### Calculated volume per atom, elastic constant C12 and band gap of crystals of space group I-4m2

For 12 crystals of space group I-4m2, the volume per atom, elastic constant C12 and band gap were calculated with PBE using the unnamed code. The results are collected in the following table. The mean atomic mass is derived from the formula alone and does not come from the calculations.

```
crystal,mean atomic mass (u),volume per atom (Å³),C12 (GPa),band gap (eV)
HfTiSi2O8,34,10.54,69.44,2.52
ZrHfSi2O8,38,11.13,59.52,4.68
TiSi2C3,23,11.41,45.54,0.85
LuNbGe2O8,45,12.04,64.20,2.90
Si9C,26,18.17,44.08,0.00
RbGaF4,39,19.22,14.23,5.39
AlGa4P5,46,20.87,26.01,1.62
AlGa2In2P5,55,23.00,26.53,1.05
AlGa4As5,68,23.67,20.12,0.45
GePb3C2,120,23.74,42.95,0.00
GaIn4As5,90,28.39,21.18,0.00
AlGa4Sb5,91,30.04,15.99,0.00
```

Of the crystals in the table, HfTiSi2O8 has the highest elastic constant C12 (69.44 GPa) and RbGaF4 the lowest (14.23 GPa). A higher elastic constant C12 generally goes together with a smaller volume per atom in this table. The tendency does not hold for GePb3C2 and RbGaF4. Although the elastic constant C12 of GePb3C2 is higher (42.95 GPa, compared with 14.23 GPa), its volume per atom of 23.74 Å³ is larger than the 19.22 Å³ of RbGaF4. Band gaps calculated with PBE are usually smaller than measured ones. It is known that volumes from PBE tend to be somewhat too large, which makes the densities somewhat too low.